### Table of band gap and formation energy for crystals that contain cadmium

For 13 crystals that contain cadmium, the table gives the band gap and formation energy as calculated with PBEsol in Quantum ESPRESSO 7.5.

```
crystal             band gap (eV)  formation energy (eV/atom)
CdSiN2 (R-3m)                0.00                        0.40
InCdSbSe (R3m)               0.00                       −0.29
In4CdP4S (R3m)               0.44                       −0.29
Sr2InCdHg4 (R-3m)            0.00                       −0.45
MgZn3CdSe5 (R3m)             0.90                       −0.73
CdSn3O4 (P3m1)               0.45                       −1.07
AlCdAuO4 (R3m)               0.00                       −1.22
Zn4CdO5 (I-4m2)              0.25                       −1.36
MgZnCdO3 (C2/m)              0.91                       −1.68
Cs2Cd2Br3F3 (R-3m)           0.70                       −1.82
ScIn3Cd2O8 (R-3m)            1.39                       −1.86
Al2CdSO3 (R-3m)              1.61                       −1.97
La2CdSnO6 (P2_1/c)           1.27                       −2.48
```

In most cases, a crystal whose band gap is larger has a lower formation energy. In4CdP4S and AlCdAuO4 run against this tendency. In4CdP4S has the larger band gap, 0.44 eV against 0.00 eV, but its formation energy, −0.29 eV/atom, is higher than the −1.22 eV/atom of AlCdAuO4. In the table, CdSiN2 has the highest formation energy, at 0.40 eV/atom, and La2CdSnO6 has the lowest formation energy, at −2.48 eV/atom. Calculations of this kind do not show whether all of these crystals can be made. Some of them exist only on paper.